For 7 crystals of space group F-43m that contain germanium, the lattice parameter a and band gap were obtained from MS2 calculations carried out in GPAW 26.7.0, and the results are compiled below. The mean atomic mass column is determined by the formula of each crystal, not by the calculations. Whether all of these crystals can be synthesised is not established by calculations of this kind, and some are known only in theory.

| crystal | a (Å) | band gap (eV) | mean atomic mass (u) |
|---|---|---|---|
| LiCd2Ge | 6.7079 | 0.00 | 76.1 |
| LiIn2Ge | 6.9738 | 0.00 | 77.3 |
| LiMg2Ge | 6.6875 | 0.00 | 32.0 |
| HfMnIrGe | 6.1397 | 0.38 | 124.6 |
| TiMnIrGe | 5.9618 | 0.59 | 91.9 |
| ZrMnIrGe | 6.1743 | 0.83 | 102.8 |
| SiGeO4 | 7.7221 | 4.46 | 27.5 |

Crystals with a larger lattice parameter a tend to show a lower mean atomic mass. This tendency is not followed by LiIn2Ge and LiMg2Ge. Although the lattice parameter a of LiIn2Ge is larger (6.9738 Å against 6.6875 Å), its mean atomic mass of 77.3 u is higher than the 32.0 u of LiMg2Ge. LiCd2Ge and LiMg2Ge have nearly the same lattice parameter a (6.7079 Å and 6.6875 Å) but clearly different mean atomic masses (76.1 u and 32.0 u). The largest lattice parameter a is found for SiGeO4 (7.7221 Å), the smallest for TiMnIrGe (5.9618 Å).